For 16 crystals that contain oxygen, we calculated the formation energy, minimum direct gap and density with r2SCAN, using the unnamed code. The results are collected in the table below.

| crystal | structure | formation energy (eV/atom) | minimum direct gap (eV) | density (g/cm³) |
|---|---|---|---|---|
| Ta2ZnCdO7 | Imma | -2.4518 | 2.723 | 7.96 |
| Sc2O3 | R-3 | -3.7761 | 4.688 | 3.72 |
| Ba3HfTi2O9 | Cmmm | -3.4796 | 2.614 | 6.88 |
| VAg3O4 | I-42m | -1.2279 | 1.127 | 6.00 |
| Cu2O | Cmcm | -0.3945 | 1.209 | 6.06 |
| Li2NbVO6 | P4/m | -2.4825 | 1.230 | 4.05 |
| Mg2ZrHfO6 | Fm-3m | -2.7540 | 1.500 | 5.11 |
| Ba8Sb4H2O | I4/mmm | -1.4182 | 0.962 | 5.16 |
| K2Na2I2O | I4/mmm | -1.4905 | 1.997 | 3.03 |
| ZrGeO4 | C2/m | -2.6699 | 4.577 | 4.85 |
| Zr3GeO8 | P4/mmm | -2.9653 | 0.621 | 6.21 |
| In2O3 | P-3m1 | -1.6802 | 1.317 | 7.47 |
| ScTiO3 | Pmn2_1 | -3.4106 | 0.429 | 4.78 |
| CO2 | P4_12_12 | -0.9145 | 7.705 | 3.25 |
| MgIn2O4 | spinel | -2.1329 | 2.599 | 5.90 |
| HfO2 | Pbcn | -3.7753 | 5.330 | 9.51 |

Cu2O has the highest formation energy in the table, at -0.3945 eV/atom, and Sc2O3 has the lowest formation energy, at -3.7761 eV/atom. The formation energy and the minimum direct gap do not appear to be related in any systematic way here. The 3 crystals that contain hafnium have a mean formation energy of -3.3363 eV/atom, compared with -2.0781 eV/atom for the rest.

Calculations of this kind do not tell us whether all of these crystals can be made, and some of them exist only on paper.